The formation energies of crystals that contain niobium

We calculated the formation energies for 9 crystals that contain niobium with PBE+D3(BJ) in VASP. The results are given in the table. The column for mean atomic mass did not come from the calculations. It was worked out from the formula.

```
crystal	structure	formation energy (eV/atom)	mean atomic mass (u)
NbBiI8	C2/m	-0.709	131.7
Hf3Nb2Te2Se8	P3m1	-0.988	107.2
NbTeSe	Cm	-0.650	99.8
Nb2WMoSe8	Pmm2	-0.726	91.4
Nb2W3Se5S5	Cm	-0.852	86.2
Nb2Mo2TeSe6S	P3m1	-0.728	84.3
Nb3WSeS7	P3m1	-1.053	63.8
NbMoS4	Pmmn	-1.077	52.8
Ti2NbMoS8	P-6m2	-1.161	45.1
```

- Crystals with a higher mean atomic mass mostly had a higher formation energy as well, though the tendency was not strict.
- One exception was Hf3Nb2Te2Se8. Its mean atomic mass of 107.2 u was higher than the 91.4 u of Nb2WMoSe8, but its formation energy of -0.988 eV/atom was lower than the -0.726 eV/atom of Nb2WMoSe8.
- For the 5 entries that contain sulfur, the mean formation energy came to -0.974 eV/atom, whereas the other entries gave -0.768 eV/atom.